## Calculated change in volume per atom, maximum atomic spin moment and maximum gap near the Fermi level for point defects in crystals that contain cadmium

What follows are calculated change in volume per atom, maximum atomic spin moment and maximum gap near the Fermi level for 10 point defects in crystals that contain cadmium. I did the calculations in VASP at the PBE+D3(BJ) level.

```
crystal	crystal structure	defect	change in volume (%)	max. spin moment of an atom (μB)	max. gap near the Fermi level (eV)
CdI2	P3m1	4.17% Se	-1.238	0.3	1.98
CdMoTeO6	P-42_1m	Cu-doped, cell of 36 atoms	-1.853	0.6	2.09
CdHgI2Br2	P-4m2	Se-doped, cell of 24 atoms	-1.826	0.5	0.73
MgCdI2Br2	Pmm2	Se-doped, cell of 24 atoms	-1.712	0.5	1.88
CdHgBr4	P-4m2	Se-doped, +0.75% biaxial strain in the (001) plane, cell of 24 atoms	-1.176	0.5	1.07
CdH2O2	P-3m1	25% Ag	-0.837	0.4	0.70
MgCdCl4	C2/m	Sb-doped, cell of 36 atoms	1.828	0.4	2.48
CdHgI4	P-4m2	Te-doped, cell of 24 atoms	-1.125	0.4	0.76
CdCl2	R-3m	25% Sb	5.885	0.4	1.77
CdPbI4	P3m1	Au-doped, cell of 24 atoms	-0.178	0.3	1.18
```

Sb-doped MgCdCl4 comes out on top in maximum gap near the Fermi level at 2.48 eV, while CdH2O2 with 25% Ag sits at the bottom with 0.70 eV. There is no pattern I can make out linking maximum gap near the Fermi level to change in volume per atom for these crystals. For the 3 crystals that contain mercury I get a mean maximum gap near the Fermi level of 0.85 eV, against 1.73 eV for all the others.